The table lists band gaps on the k-point mesh for 13 crystals that contain arsenic, calculated at the PBE+U level with VASP 6.6.1. Gaps under 0.1 eV are given as zero. Mean atomic masses are taken from the formulas, not from the calculations.

| crystal | structure | mean atomic mass (u) | gap on the k-point mesh (eV) |
|---|---|---|---|
| Eu2Cu3As4 | Ibam | 88.25 | 0.00 |
| Eu3Pd4As4 | Pmmm | 107.39 | 0.00 |
| GdFe8AsP4 | Pmmn | 57.34 | 0.00 |
| GdOs2As2 | P4/nmm | 137.51 | 0.00 |
| EuPt2As2 | P4/nmm | 138.39 | 0.00 |
| Gd2Ni12As7 | P-6 | 73.49 | 0.00 |
| Sr2MnAs2O9 | C2/c | 37.43 | 0.19 |
| SrV2As2O8 | R-3 | 35.95 | 1.17 |
| BaCr2As2O8 | P1 | 39.94 | 1.74 |
| CrFeAsO5 | C2/c | 32.84 | 2.05 |
| LiMnAsO4 | Pnma | 28.69 | 2.26 |
| Ti2MnAs2O10 | P2_1/c | 30.70 | 2.30 |
| Ba2FeAs2O8 | C2/m | 46.80 | 3.10 |

A larger band gap on the k-point mesh generally goes with a lower mean atomic mass across these crystals. The tendency does not hold for Ba2FeAs2O8 and SrV2As2O8. With a larger band gap on the k-point mesh (3.10 eV against 1.17 eV), Ba2FeAs2O8 still has a higher mean atomic mass (46.80 u against 35.95 u). The mean band gap on the k-point mesh is 1.83 eV for the 7 crystals that contain oxygen and 0.00 eV for all others.